## Calculated elastic constant C44, Poisson's ratio and elastic constant C33 of crystals of three elements

Listed below are 17 crystals of three elements with their elastic constant C44, Poisson's ratio and elastic constant C33, as obtained from PBE+D3 calculations in CP2K.

| crystal | structure | C44 (GPa) | Poisson's ratio | C33 (GPa) |
|---|---|---|---|---|
| LuBiO3 | P3m1 | 57.86 | 0.407 | 152.0 |
| CdHgBr4 | P-4m2 | 2.48 | 0.388 | 15.9 |
| GaAlAs2 | P4/mmm | 8.52 | 0.372 | 153.2 |
| GaAgSe2 | I-42d | 20.42 | 0.370 | 65.0 |
| ZnHg2Te3 | I-4m2 | 20.09 | 0.349 | 54.7 |
| GaAgTe2 | I-42d | 21.49 | 0.346 | 56.8 |
| SnPbCl6 | R3 | 6.53 | 0.333 | 18.4 |
| SnPbBr6 | R3 | 7.34 | 0.313 | 21.2 |
| AlInBi2 | R3m | 16.41 | 0.297 | 70.7 |
| ZnIn2S4 | I-4 | 29.96 | 0.278 | 57.2 |
| ZnSnBr6 | R3 | 6.10 | 0.275 | 27.2 |
| CsRbCl2 | R-3m | 9.20 | 0.273 | 17.5 |
| CsRbBr2 | R-3m | 8.29 | 0.272 | 15.3 |
| Al2TeSe2 | R-3m | 11.37 | 0.256 | 40.3 |
| Sb2Te2S | R3m | 29.99 | 0.251 | 46.0 |
| SiSnC2 | R3m | 62.83 | 0.211 | 353.5 |
| CsRbH2 | R-3m | 8.69 | 0.187 | 18.5 |

In general, a higher elastic constant C33 goes with a higher elastic constant C44 in this table, although the relation does not hold for every pair. An exception to this tendency is GaAlAs2: its elastic constant C33 is higher than that of Sb2Te2S (153.2 GPa against 46.0 GPa), yet its elastic constant C44 is lower (8.52 GPa against 29.99 GPa).